Here are gap between filled and empty levels and maximum atomic spin moment for 7 point defects in crystals that contain tin. All values come from PBE+D3(BJ) calculations run in VASP. The structures used here were relaxed with r2SCAN first.

| crystal | crystal structure | defect | gap between filled and empty levels (eV) | max. spin moment of an atom (μB) |
|---|---|---|---|---|
| MgSnO3 | R-3 | Cu-doped, cell of 40 atoms | 0.000 | 0.63 |
| SnC | zinc blende | Bi-doped, cell of 32 atoms | 0.000 | 0.09 |
| Ge2SnO6 | C2/c | Bi-doped, cell of 36 atoms | 0.029 | 0.17 |
| SiGe2Sn3N8 | Pm | Sn vacancy (site 1 of 3), cell of 27 atoms | 0.051 | 0.61 |
| Rb2SnCl6 | Fm-3m | Bi-doped, cell of 36 atoms | 0.118 | 0.14 |
| GeSnO4 | Pc | Al-doped, cell of 24 atoms | 0.279 | 0.36 |
| SnO2 | I4_1/amd | N-doped, cell of 30 atoms | 1.285 | 0.58 |

Knowing the gap between filled and empty levels here doesn't tell you much about the maximum atomic spin moment.